## Calculated change in volume per atom and maximum gap near the Fermi level of point defects in crystals that contain aluminium

Calculated with r2SCAN in VASP 6.6.1, the change in volume per atom and maximum gap near the Fermi level of 6 point defects in crystals that contain aluminium are set out below.

```
crystal     crystal structure                      defect  change in volume (%)  max. gap near the Fermi level (eV)
AlIn4As3P2                R3m                      25% Cd                  -0.5                                0.41
AlIn2SbP2               I-4m2  Ge-doped, cell of 30 atoms                  -0.4                                0.51
AlIn2N3                  P3m1  Si-doped, cell of 24 atoms                   0.0                                0.45
AlGaIn2N4                 I-4                    12.5% Cd                   0.4                                1.06
AlGa4As5                  I-4  Sn-doped, cell of 40 atoms                   2.3                                0.96
AlIn2SbAs2               Imm2                      25% Te                   6.4                                0.31
```

At 1.06 eV, the maximum gap near the Fermi level of AlGaIn2N4 with 12.5% Cd is the largest in the table. The maximum gap near the Fermi level of AlIn2SbAs2 with 25% Te, at 0.31 eV, is the smallest. In this table the change in volume per atom and the maximum gap near the Fermi level show no clear relation.